The table lists 12 crystals of space group P4/mmm that contain carbon. For each, it gives the density of states near the Fermi level and lattice parameter c. The values were calculated with r2SCAN in GPAW.

| crystal | DOS within 0.2 eV of the Fermi level (states/eV per atom) | c (Å) |
|---|---|---|
| YMg2SbC | 0.10 | 4.95 |
| ZrHfC2 | 0.12 | 4.68 |
| ZrTaC2 | 0.27 | 4.56 |
| HfTaC2 | 0.25 | 4.54 |
| HfTiC2 | 0.12 | 4.50 |
| ZrNbCN | 0.36 | 4.49 |
| HfNbCN | 0.34 | 4.48 |
| TaNbC2 | 0.32 | 4.47 |
| Ta2Nb2CN3 | 0.45 | 4.42 |
| ZrVC2 | 0.47 | 4.41 |
| TiNbC2 | 0.30 | 4.39 |
| TiTaC2 | 0.28 | 4.39 |

The density of states near the Fermi level was highest for ZrVC2 (0.47 states/eV per atom) and lowest for YMg2SbC (0.10 states/eV per atom). A larger lattice parameter c generally went with a lower density of states near the Fermi level. This was a tendency, not a strict rule. ZrNbCN went against this. Its lattice parameter c was larger than that of TiTaC2 (4.49 Å against 4.39 Å). Yet its density of states near the Fermi level was higher: 0.36 states/eV per atom against 0.28 states/eV per atom. HfTiC2 and ZrNbCN had nearly the same lattice parameter c, 4.50 Å and 4.49 Å. Their density of states near the Fermi level differed clearly: 0.12 states/eV per atom against 0.36 states/eV per atom. The mean density of states near the Fermi level was 0.38 states/eV per atom for the 3 crystals that contain nitrogen. It was 0.25 states/eV per atom for all other crystals.